# Computed minimum direct gaps for a set of crystals that contain zinc

We compute the minimum direct gaps of 18 crystals that contain zinc with HSE06@PBE, using GPAW 26.7.0, and collect the results in the table below. Before computing these values, we optimize the structures with PBE. The mean atomic mass column reflects the composition only and is not a result of the calculations.

\begin{tabular}{lrrr}
\hline
crystal & structure & minimum direct gap (eV) & mean atomic mass (u) \\
\hline
Zn3Pb3TeSe3S2 & P31m & 1.806 & 103.86 \\
MgZn5Sn2Te8 & P3m1 & 1.563 & 100.59 \\
Zn2CdHgS4 & P-42m & 1.880 & 71.50 \\
MgZn3Se4 & P3m1 & 2.289 & 67.04 \\
ZnCd3S4 & P-43m & 2.148 & 66.36 \\
CaZnPI & R3m & 2.540 & 65.83 \\
Zn3HgS4 & Cm & 2.109 & 65.62 \\
HfZn2PbO6 & R3 & 3.094 & 61.24 \\
Ta2Zn2O7 & C2/m & 5.423 & 54.97 \\
CaZn6CdS8 & P-42m & 2.897 & 50.08 \\
MgZn3SeS3 & Pm & 2.944 & 49.45 \\
Zn2SnO4 & Pbam & 2.736 & 44.78 \\
Mg2Zn2SeS3 & P3m1 & 2.766 & 44.32 \\
MgZn3Si2Sn2N8 & C2 & 2.753 & 39.13 \\
Mg5ZnS6 & Cmmm & 2.509 & 31.61 \\
MgZnO2 & C2/m & 4.027 & 30.42 \\
Mg3Zn2O5 & C2/m & 4.569 & 28.37 \\
Mg3ZnO4 & Pm-3m & 4.872 & 25.29 \\
\hline
\end{tabular}

Of all entries, Ta2Zn2O7 shows the largest minimum direct gap, at 5.423 eV, while MgZn5Sn2Te8 shows the smallest minimum direct gap, at 1.563 eV. A higher mean atomic mass mostly goes with a smaller minimum direct gap in this set. HfZn2PbO6 and Mg5ZnS6 illustrate a departure: the mean atomic mass is 61.24 u for HfZn2PbO6 and 31.61 u for Mg5ZnS6, but the minimum direct gap of HfZn2PbO6 (3.094 eV) is larger than that of Mg5ZnS6 (2.509 eV). Ta2Zn2O7 and MgZn3Si2Sn2N8 form another exception. Ta2Zn2O7 has the higher mean atomic mass (54.97 u versus 39.13 u), yet its minimum direct gap is larger (5.423 eV versus 2.753 eV). For the 6 entries that contain oxygen, the average minimum direct gap comes to 4.120 eV, while the remaining entries average 2.350 eV.